## Calculated mean nearest-neighbour distance and formation energy of crystals of space group Cm that contain nitrogen

None of the numbers below were measured. The mean nearest-neighbour distance and formation energy of these 13 crystals of space group Cm that contain nitrogen were calculated with PBEsol in VASP 6.6.1.

```
crystal	mean nearest-neighbour distance (Å)	formation energy (eV/atom)
AlB6Sb3N4	1.8148	-0.3676
ZrTa2Nb3N6	2.1806	-1.4229
Al5InAs2N4	2.0263	-0.5923
Ga3BP3N	1.9844	-0.2152
Al2Ga4P3N3	2.0625	-0.4678
Sc2Al2GaInN6	1.9597	-1.1293
Al3Ga2In3P3N5	2.0595	-0.3415
ZrTiN2	2.1306	-1.9006
Ga3B3As2N4	1.7662	-0.1218
ZrHfMo2N4	2.1688	-1.2369
B6As2PN3	1.6923	-0.1873
TaW3C2N2	2.1820	-0.5886
Sc3GaIn2N6	2.0526	-0.9772
```

- Of all the crystals here, Ga3B3As2N4 has the highest formation energy (-0.1218 eV/atom) and ZrTiN2 the lowest (-1.9006 eV/atom).
- The formation energy generally moves against the mean nearest-neighbour distance. Crystals with a larger mean nearest-neighbour distance mostly show a lower formation energy, even if not all of them do.
- Al2Ga4P3N3 and Sc2Al2GaInN6 go against this trend. Al2Ga4P3N3 has the larger mean nearest-neighbour distance (2.0625 Å against 1.9597 Å), yet its formation energy is higher, at -0.4678 eV/atom against -1.1293 eV/atom.
- A further case involves TaW3C2N2 and ZrTiN2: although TaW3C2N2 has the larger mean nearest-neighbour distance, 2.1820 Å to the 2.1306 Å of ZrTiN2, the formation energy of TaW3C2N2 is higher, -0.5886 eV/atom against -1.9006 eV/atom.
- Averaged over the 3 crystals that contain zirconium, the formation energy is -1.5201 eV/atom. Averaged over all the others, it is -0.4989 eV/atom.